The following density and lattice parameter a of 10 crystals of space group P-4m2 that contain phosphorus come from calculations I ran in SIESTA 5.4.2 with PBEsol.

```
crystal,density (g/cm³),a (Å)
In4SbP2N,5.474,4.1606
GaInP2,4.434,4.0150
Al2AsP,3.022,3.9623
InBP2,4.375,3.5784
ZnGeP2,4.145,3.8232
MgGeP2,2.957,3.8757
CdGeP2,4.543,3.9165
In2AsP,5.114,4.2587
Ga2AsP,4.687,3.9470
GaInAsP,4.953,4.0913
```

As a rule, a larger lattice parameter a goes with a higher density in this table, with some exceptions. GaInP2 goes against this. Its lattice parameter a is larger than that of Ga2AsP (4.0150 Å against 3.9470 Å), yet its density is lower (4.434 g/cm³ against 4.687 g/cm³). The lattice parameter a is largest for In2AsP and smallest for InBP2.